Table of gap between filled and empty levels and maximum atomic spin moment for point defects in crystals that contain nitrogen

The table lists the gap between filled and empty levels and maximum atomic spin moment of 8 point defects in crystals that contain nitrogen, calculated with PBE0@PBE in GPAW. Structures were not relaxed with the method used here but earlier, with r2SCAN.

```
crystal  crystal structure                                     defect  gap between filled and empty levels (eV)  max. spin moment of an atom (μB)
SiGe5N8                I-4           N interstitial, cell of 29 atoms                                      2.35                               0.2
NaNO3                 R-3c           N interstitial, cell of 31 atoms                                      3.22                               0.2
BN                wurtzite           B interstitial, cell of 49 atoms                                      2.51                               0.2
Na3BN2              P2_1/c           B interstitial, cell of 25 atoms                                      2.25                               0.1
Ca2BrN                R-3m               Ca vacancy, cell of 27 atoms                                      1.60                               0.2
LiH2N                  I-4  H vacancy (site 2 of 2), cell of 31 atoms                                      3.44                               0.3
H4NF                P6_3mc                  C-doped, cell of 36 atoms                                      4.51                               0.3
AlBN2                 P3m1                 Ge-doped, cell of 36 atoms                                      1.82                               0.1
```

On the whole, the gap between filled and empty levels is larger where the maximum atomic spin moment is larger. Against this tendency, the Ca vacancy in Ca2BrN has a larger maximum atomic spin moment than the B interstitial in Na3BN2 (0.2 μB against 0.1 μB) and still a smaller gap between filled and empty levels (1.60 eV against 2.25 eV).